# Net spin moments per atom for crystals of space group I4mm

Here are net spin moments per atom for 6 crystals of space group I4mm. The calculations used r2SCAN and were carried out in the unnamed plane-wave code. The crystal structures were relaxed with PBE before these calculations. The column of mean atomic mass comes from the chemical formula alone. Not every crystal listed here is known to be synthesizable. Some are hypothetical.

```
crystal         net moment per atom (μB)  mean atomic mass (u)
Mn4FeCo4Ni4Cu3                      1.61                  58.5
BaCaRuO4                            0.29                  48.9
SrVCdO4                             0.14                  45.0
SrMgVO4                             0.14                  32.4
MnFePt                              0.00                 102.0
ZrNbVN3                             0.00                  46.2
```

The mean net spin moment per atom is 0.09 μB for the 3 crystals that contain vanadium. For the remaining crystals it is 0.63 μB. The mean atomic masses and the net spin moments per atom in this table are not clearly related.